# The density, elastic constant C12 and Young's modulus of crystals of space group P-3m1 from calculation

Below are the density, elastic constant C12 and Young's modulus of 12 crystals of space group P-3m1, all calculated with MACE-MPA-0 using MACE.

```
crystal      density (g/cm³)  C12 (GPa)  Young's modulus (GPa)
Sr2Li2Mg2O5              4.0       78.5                    139
SrCaO2                   4.2       76.0                    123
Sc5AlN6                  4.2      112.5                    367
Cu2GeSnO4                5.8       66.5                     82
LuYAl2O6                 5.9      115.8                    218
Ti2NbN3                  6.4      164.6                    367
VMoTe2                   7.7       68.1                     93
ZrTi2Pb3O9               7.8       89.0                    163
NiCu3Ru2                 9.9      157.8                    187
Hf2VN3                  11.6      176.1                    322
Hf5NbC2N4               12.6      177.8                    386
HfTa2C3                 13.8      193.5                    562
```

Of the crystals in the table, HfTa2C3 has the highest density, at 13.8 g/cm³, and Sr2Li2Mg2O5 has the lowest density, at 4.0 g/cm³. Where the elastic constant C12 is higher, the density is mostly higher too. Sc5AlN6 does not follow this: its elastic constant C12 is higher than that of VMoTe2 (112.5 GPa against 68.1 GPa), yet its density is lower (4.2 g/cm³ against 7.7 g/cm³). I split the table into the 3 crystals that contain hafnium and the others. The mean density is 12.7 g/cm³ in the first group and 6.2 g/cm³ in the second.